# Gap between filled and empty levels and defect formation energy of point defects in crystals that contain zinc

Below are gap between filled and empty levels and defect formation energy of 7 point defects in crystals that contain zinc. None of the values is measured. They were computed in VASP with LDA.

```
crystal   crystal structure                                                                       defect  gap between filled and empty levels (eV)  defect formation energy (eV)
ZnCdO2                P-4m2                                            Zn interstitial, cell of 33 atoms                                     0.000                           1.4
ZnIn2S4                   –                            In vacancy (4-fold site), sheet, cell of 27 atoms                                     0.000                           3.3
ScZnInO4                R3m                                                 Sc vacancy, cell of 27 atoms                                     0.000                          12.7
LiZnSb               P6_3mc                                            Zn interstitial, cell of 25 atoms                                     0.000                           1.8
ZnCd3S4                P3m1  Zn interstitial, −2.4% biaxial strain in the (0001) plane, cell of 33 atoms                                     0.170                           2.3
MgZnO2                 R-3m                                          Mg-on-Zn antisite, cell of 28 atoms                                     3.032                          -3.1
Zn3CdO4                P3m1                                          Zn-on-Cd antisite, cell of 32 atoms                                     0.282                          -1.2
```

The Sc vacancy in ScZnInO4 has the highest defect formation energy in the table: 12.7 eV. The Mg-on-Zn antisite in MgZnO2 has the lowest: -3.1 eV. The trend is negative. A higher defect formation energy usually comes with a smaller gap between filled and empty levels. The Zn interstitial in ZnCd3S4 and the Zn interstitial in ZnCdO2 form an exception. The Zn interstitial in ZnCd3S4 has a higher defect formation energy (2.3 eV against 1.4 eV). Its gap between filled and empty levels is larger all the same (0.170 eV against 0.000 eV).